Computed extinction coefficient at 193 nm, band gap, reflectance at 589 nm and refractive index at 193 nm for crystals that contain fluorine

This table brings together 6 crystals that contain fluorine and their extinction coefficient at 193 nm, band gap, reflectance at 589 nm and refractive index at 193 nm. The numbers come from LDA calculations run in Elk. For the geometry, we relied on structures that had already been relaxed with HSE06.

```
crystal	structure	extinction coefficient at 193 nm	band gap (eV)	reflectance at 589 nm (%)	refractive index at 193 nm
CaF2	fluorite	0.0	6.861	4.58	1.7
Ca4H3F5	P-43m	0.5	4.492	7.31	1.9
CaHF	half-Heusler	0.6	4.339	8.19	2.1
RbCdF3	cubic perovskite	0.6	2.873	5.55	1.7
NaCdF3	cubic perovskite	0.5	2.349	4.46	1.4
Ca4H7F	P-43m	1.0	0.773	12.92	1.7
```

As a rule of thumb, the reflectance at 589 nm tends to be higher where the extinction coefficient at 193 nm is higher. There are exceptions. Not all crystals follow this pattern. The extinction coefficient at 193 nm is higher for RbCdF3 (0.6) than for Ca4H3F5 (0.5), whereas the reflectance at 589 nm of RbCdF3 (5.55 %) is lower than that of Ca4H3F5 (7.31 %). Looking down the reflectance at 589 nm column, the largest value belongs to Ca4H7F (12.92 %) and the smallest to NaCdF3 (4.46 %). The 3 crystals that contain hydrogen have a mean reflectance at 589 nm of 9.47 %. The others average 4.86 %.